The data cover 8 films that contain manganese. For each one the table gives the net spin moment per atom and density of states near the Fermi level. We calculated them with r2SCAN, using the unnamed plane-wave code. Before these calculations, all structures had been relaxed with LDA.

```
crystal,crystal structure,film,net moment per atom (μB),DOS within 0.2 eV of the Fermi level (states/eV per atom)
Mn2SeO3(100),–,"9 Å, Se at the surface",1.0,0.30
MnRhP4(110),P2/m,9.7 Å,0.2,0.34
MnMoN2(11-20),P6_3/mmc,4.2 Å,0.4,0.61
MnZnS2(110),P4/mmm,9.8 Å,1.2,0.22
Mg2MnZn3S6(110),–,"7 Å, Mg at the surface",0.4,0.05
NbMnGe(10-10),P-62m,11.0 Å,0.7,0.62
Mn2SO3(100),–,"9 Å, S at the surface",1.0,0.13
CaMn2AsP(11-20),P3m1,3.7 Å,1.4,0.56
```

Knowing the density of states near the Fermi level of a crystal here does not help predict its net spin moment per atom. The highest density of states near the Fermi level belongs to NbMnGe(10-10) (0.62 states/eV per atom). The lowest density of states near the Fermi level belongs to Mg2MnZn3S6(110) (0.05 states/eV per atom). For the 3 crystals that contain sulfur, the density of states near the Fermi level averages 0.13 states/eV per atom. For the remaining crystals it averages 0.49 states/eV per atom.